**Crystals that contain platinum and their calculated Young's modulus, Grüneisen parameter, maximum zone-centre phonon frequency without LO shift and density**

In this experiment the Young's modulus, Grüneisen parameter, maximum zone-centre phonon frequency without LO shift and density of 10 crystals that contain platinum were computed with r2SCAN, and VASP was used for all runs. The table collects the results.

| crystal | structure | Young's modulus (GPa) | Grüneisen parameter at 300 K | max. phonon at Γ, no LO shift (cm⁻¹) | density (g/cm³) |
|---|---|---|---|---|---|
| NbPt | Pmma | 291 | 2.4 | 208.2 | 14.75 |
| PtRhSi | half-Heusler | 227 | 1.9 | 357.2 | 12.17 |
| PtSnS4 | P2/m | 90 | 1.4 | 381.4 | 6.04 |
| PtW | Pmma | 409 | 2.3 | 185.8 | 20.55 |
| NbPtSi | Pnma | 244 | 2.2 | 425.0 | 11.52 |
| TaPt | P4/mmm | 325 | 2.3 | 160.9 | 19.31 |
| ZrPtSi | Pnma | 276 | 2.0 | 382.5 | 10.64 |
| TaPt | Pmma | 275 | 2.5 | 176.2 | 19.23 |
| HfPtSi | Pnma | 284 | 2.1 | 398.0 | 13.93 |
| PtSnO4 | P2/m | 240 | 1.4 | 786.0 | 9.05 |

In most pairs of crystals, the one with the higher density also has the higher Young's modulus. The density of PtRhSi is higher than that of ZrPtSi, 12.17 g/cm³ compared with 10.64 g/cm³, and still its Young's modulus is lower: 227 GPa for PtRhSi, 276 GPa for ZrPtSi.